Calculated bulk modulus, elastic constant C33 and density of states near the Fermi level are given for 13 crystals of space group I4_1/amd. The calculations were done with PBEsol in the unnamed code.

```
crystal	bulk modulus (GPa)	C33 (GPa)	DOS within 0.2 eV of the Fermi level (states/eV per atom)
La2BiTe	57.42	148.19	0.51
HfCuN2	192.42	164.21	0.44
Sc2N	119.15	166.38	0.98
ThSi2	116.15	170.48	0.72
TiB	219.89	453.47	0.56
ZrTiC2	245.36	517.03	0.15
MoB2	329.70	537.55	0.42
MnB	265.82	580.54	0.72
MoB	329.42	589.52	0.33
WB	361.15	609.17	0.29
HfNbC2	285.81	627.33	0.27
TiNbC2	296.69	648.20	0.29
TaB2	321.34	653.84	0.30
```

When the crystals are compared, a higher bulk modulus is usually matched by a higher elastic constant C33. MoB2 is an exception. Its bulk modulus is higher than that of HfNbC2 (329.70 GPa against 285.81 GPa). Yet its elastic constant C33, 537.55 GPa, is lower than that of HfNbC2, 627.33 GPa. At the top of the range in bulk modulus stands WB, with 361.15 GPa. At the bottom stands La2BiTe, with 57.42 GPa.